## Crystals of space group R-3m that contain oxygen: density, volume per atom and lattice parameter c

Below, 6 crystals of space group R-3m that contain oxygen with their density, volume per atom and lattice parameter c, each value calculated at the PW91 level in GPAW.

```
crystal  density (g/cm³)  volume per atom (Å³)    c (Å)
LiGaO2              4.85                  9.29  14.7033
MgZnO2              5.14                  9.82  14.7709
NaScO2              3.48                 11.92  16.3979
CoPtO2             11.25                 10.55  17.8953
MgPtO2              8.96                 11.65  18.3323
KScO2               3.47                 13.89  18.3963
```

The lattice parameter c of KScO2 is the largest in the set (18.3963 Å), and that of LiGaO2 is the smallest (14.7033 Å). Sorting by lattice parameter c roughly sorts by volume per atom as well, with a larger lattice parameter c usually meaning a larger volume per atom. The tendency breaks for CoPtO2 and NaScO2. Although the lattice parameter c of CoPtO2 (17.8953 Å) is larger than that of NaScO2 (16.3979 Å), the volume per atom of CoPtO2 (10.55 Å³) is smaller than that of NaScO2 (11.92 Å³).